Calculated formation energy, elastic constant C44 and elastic constant C13 for crystals that contain tantalum

The table gives calculated formation energy, elastic constant C44 and elastic constant C13 for 18 crystals that contain tantalum. The calculations were done in VASP at the r2SCAN level.

```
crystal            formation energy (eV/atom)  C44 (GPa)  C13 (GPa)
ZrTaC2 (P-3m1)                        -0.9038     225.06      158.4
TaAlFe2 (Heusler)                     -0.3012     162.58      133.8
TaSi2 (P6_422)                        -0.4479     149.22       93.2
Ta2C (CdI2 type)                      -0.7222     137.18      145.9
BaTaNO2 (P4/mmm)                      -2.6194     131.40      104.3
Ta2NbGe3 (P-3m1)                       0.0032     124.55      132.3
TaPd (P4/mmm)                         -0.2779     119.61      156.5
TaRh (P4/mmm)                         -0.4944     114.56      190.2
HfTaB2 (P4/mmm)                       -0.6128     107.59       84.7
TaPbNO2 (P4/mmm)                      -1.7636     106.11      121.0
TaAl10W (P312)                        -0.1935     105.32       64.5
TaAs (I4_1md)                         -0.6279      97.11      126.0
Ta2Co (I4/mcm)                        -0.1842      80.72      150.6
TaS4 (P4/mcc)                         -0.6343      44.91       18.8
TaPbAsO6 (P312)                       -2.0689      44.21       67.2
HfTaSi2 (P4/mmm)                      -0.3066      36.78       46.9
ZrTaSi2 (P4/mmm)                      -0.3766      35.87       45.0
TaSe4 (P4/mcc)                        -0.5502      29.19       12.6
```

Most of the time, the crystals whose elastic constant C44 is higher are also the ones whose elastic constant C13 is higher. One case that goes against this is TaSi2 compared with Ta2Co. With an elastic constant C44 of 149.22 GPa against 80.72 GPa, TaSi2 has the higher elastic constant C44, but its elastic constant C13 of 93.2 GPa is lower than the 150.6 GPa of Ta2Co. Of all the crystals in the table, ZrTaC2 has the highest elastic constant C44 (225.06 GPa) and TaSe4 the lowest (29.19 GPa).